The table lists the bulk modulus, minimum optical phonon frequency and maximum zone-centre phonon frequency without LO shift of 12 crystals of space group P2/m that contain oxygen. All values were calculated with MACE-MPA-0 in MACE.

```
crystal	bulk modulus (GPa)	min. optical phonon at Γ (cm⁻¹)	max. phonon at Γ, no LO shift (cm⁻¹)
TiTa3O8	216.47	60.40	632.72
SiGeSn2O8	203.70	125.90	797.04
TiNbV2O8	174.82	-371.87	656.63
Ti3TaO8	174.09	60.29	683.05
Pt3RhO8	172.12	100.60	611.64
GaInCu2O4	128.73	78.86	625.93
Mg6SO5	120.98	105.48	559.12
GaCd4AgO6	93.55	-103.79	455.17
Li4CoCuO4	82.38	103.29	549.07
Li4FeCuO4	76.06	96.64	536.81
ScInSeO2	74.92	-30.97	582.73
BaSrBi4O12	62.46	41.95	580.01
```

The bulk modulus and the maximum zone-centre phonon frequency without LO shift tend to rise together. An exception is GaCd4AgO6. Its bulk modulus is higher than that of BaSrBi4O12 (93.55 GPa against 62.46 GPa), but its maximum zone-centre phonon frequency without LO shift is lower: 455.17 cm⁻¹ against 580.01 cm⁻¹. TiTa3O8 has the highest bulk modulus, at 216.47 GPa, and BaSrBi4O12 the lowest, at 62.46 GPa. The 3 crystals that contain titanium have a mean bulk modulus of 188.46 GPa. The others have a mean of 112.77 GPa. A negative entry in the phonon table marks an imaginary frequency. The corresponding structure is therefore not stable in the form shown.